Below are 13 point defects in crystals that contain gallium. For each one, Quantum ESPRESSO 7.5 calculations at the PBEsol level give the maximum gap near the Fermi level and maximum atomic spin moment shown.

| crystal | crystal structure | defect | max. gap near the Fermi level (eV) | max. spin moment of an atom (μB) |
|---|---|---|---|---|
| AlGaF6 | P4/mmm | Al vacancy, cell of 31 atoms | 5.13 | 0.40 |
| ScAlGa2O6 | R3 | Ga vacancy (site 2 of 2), cell of 39 atoms | 3.80 | 0.30 |
| GaHO2 | Pmn2_1 | Mg-doped, cell of 32 atoms | 3.51 | 0.07 |
| MgAlGaO4 | Imma | Al vacancy, cell of 27 atoms | 3.15 | 0.40 |
| GaAl3N4 | Pm | C-doped, cell of 32 atoms | 3.00 | 0.32 |
| YScGa4N6 | Cm | 25% Zn | 2.31 | 0.21 |
| ZnGa2O4 | spinel | Zn-on-Ga antisite, cell of 28 atoms | 1.98 | 0.14 |
| AlGaIn2O6 | Cm | In vacancy (6-fold site), cell of 29 atoms | 1.49 | 0.56 |
| V3Ga3N8 | Pm | H interstitial, cell of 29 atoms | 0.73 | 0.32 |
| MgGaInO4 | R3m | 25% N | 0.62 | 0.72 |
| Ga2O3 | R-3c | 8.33% As | 0.61 | 0.31 |
| Ga2AsP | P-4m2 | P interstitial, cell of 33 atoms | 0.45 | 0.11 |
| Y2GaN3 | P3m1 | Y vacancy (site 2 of 2), cell of 23 atoms | 0.24 | 0.49 |

MgGaInO4 with 25% N has the largest maximum atomic spin moment in the table, 0.72 μB, and Mg-doped GaHO2 has the smallest, 0.07 μB. If you sort by maximum gap near the Fermi level, the maximum atomic spin moments come out with no clear pattern. A similar maximum gap near the Fermi level does not guarantee a similar maximum atomic spin moment: MgGaInO4 with 25% N and Ga2O3 with 8.33% As have 0.62 eV and 0.61 eV, but 0.72 μB and 0.31 μB.